Carbon vacancies: outward shift of the neighbours and maximum shift of a host atom

Below you'll find the outward shift of the neighbours and maximum shift of a host atom of 11 carbon vacancies. Everything was calculated in GPAW at the PBE level.

\begin{tabular}{lrrrr}
\hline
crystal & crystal structure & defect & mean outward shift of neighbours (Å) & max. shift of a host atom (Å) \\
\hline
Si3Ge2C & P3m1 & C vacancy (4-fold site), cell of 35 atoms & -0.202 & 1.655 \\
Si3Ge5C4 & Pm & C vacancy (site 4 of 4), cell of 23 atoms & -0.195 & 0.967 \\
Ge7C & P-43m & C vacancy, cell of 31 atoms & -0.170 & 0.170 \\
Si6SnC & P-42m & C vacancy, cell of 31 atoms & -0.009 & 0.407 \\
K2CaC2O6 & R-3m & C vacancy, cell of 32 atoms & 0.001 & 0.718 \\
W2Mo3C5 & P-6m2 & C vacancy (site 1 of 3), cell of 39 atoms & 0.015 & 0.028 \\
Ta2Nb2C3 & R3m & C vacancy (site 3 of 3), cell of 27 atoms & 0.029 & 0.101 \\
NbSi5C6 & P3m1 & C vacancy (site 2 of 6), cell of 47 atoms & 0.066 & 0.099 \\
Hf2Ti3NbC6 & C2/m & C vacancy (next to 2 Hf, 1 Nb and 3 Ti), cell of 23 atoms & 0.072 & 0.126 \\
ZrC & rock salt & C vacancy, cell of 31 atoms & 0.082 & 0.082 \\
Ge4SnC3 & P3m1 & C vacancy (site 3 of 3), cell of 31 atoms & 0.159 & 0.159 \\
\hline
\end{tabular}

The C vacancy in Ge4SnC3 has the largest outward shift of the neighbours here, 0.159 Å. At the other end is the C vacancy in Si3Ge2C, with -0.202 Å. Crystals with a larger maximum shift of a host atom mostly have a smaller outward shift of the neighbours. The C vacancy in Ge4SnC3 and the C vacancy in W2Mo3C5 don't follow the trend. The maximum shift of a host atom of the C vacancy in Ge4SnC3 is 0.159 Å, that of the C vacancy in W2Mo3C5 0.028 Å, yet the C vacancy in Ge4SnC3 has the larger outward shift of the neighbours: 0.159 Å against 0.015 Å. Averaged over the 4 crystals that contain germanium, outward shift of the neighbours comes to -0.102 Å. For all the others it's 0.037 Å.